### Calculated volume per atom and density of crystals of three elements

The table below lists the volume per atom and density of 20 crystals of three elements, which we calculate with SevenNet-l3i5 in SevenNet 0.13.0. The mean atomic mass in the table is not a result of the calculations but follows from the formula.

| crystal | structure | volume per atom (Å³) | density (g/cm³) | mean atomic mass (u) |
|---|---|---|---|---|
| LiCoF4 | P2_1/c | 11.330 | 3.47 | 23.6 |
| Zr2GeO6 | I4/mmm | 10.781 | 6.01 | 39.0 |
| LiAlO2 | R-3m | 8.302 | 3.30 | 16.5 |
| Zr4GeO10 | Immm | 10.996 | 6.02 | 39.8 |
| CuRhP | P-62m | 12.672 | 8.62 | 65.8 |
| ZrTi3Si4 | Pm | 15.734 | 4.58 | 43.4 |
| LaLuO3 | Pnma | 14.719 | 8.17 | 72.4 |
| Nb6AlIn | Pm-3 | 18.369 | 7.90 | 87.4 |
| MnCoTe | half-Heusler | 16.810 | 7.95 | 80.5 |
| Al3Cu2Rh | Fmm2 | 14.136 | 6.09 | 51.8 |
| SnPb3Te4 | Pm-3m | 34.842 | 7.45 | 156.3 |
| Al5CuIr | Cm | 15.076 | 6.15 | 55.8 |
| LiAlO2 | Pna2_1 | 10.457 | 2.62 | 16.5 |
| AlGa3Sb4 | Pmm2 | 29.674 | 5.06 | 90.4 |
| Ga3BP4 | R3m | 18.234 | 3.91 | 43.0 |
| GaIn2N3 | P3m1 | 14.633 | 6.46 | 56.9 |
| NaAgO | P4/mmm | 16.046 | 5.07 | 49.0 |
| LiGaAg2 | Heusler | 16.271 | 7.46 | 73.1 |
| NaAgSe | P4/nmm | 24.229 | 4.79 | 69.9 |
| SrMn2P2 | P-3m1 | 18.356 | 4.69 | 51.9 |

SnPb3Te4 has the largest volume per atom in the table, 34.842 Å³, and LiAlO2 (R-3m) has the smallest, 8.302 Å³. Crystals with a higher mean atomic mass tend to have a larger volume per atom as well, though the relation is not strict. The tendency does not hold for CuRhP and Ga3BP4. With 65.8 u against 43.0 u, CuRhP has the higher mean atomic mass, yet its volume per atom is smaller: 12.672 Å³ against 18.234 Å³. The same happens for LaLuO3 and SrMn2P2. Here LaLuO3 has the higher mean atomic mass of the two, 72.4 u against 51.9 u for SrMn2P2, and yet its volume per atom is smaller, at 14.719 Å³ compared with 18.356 Å³. Of the crystals in the table, 6 contain oxygen. Their mean volume per atom is 11.883 Å³, that of the others 18.598 Å³.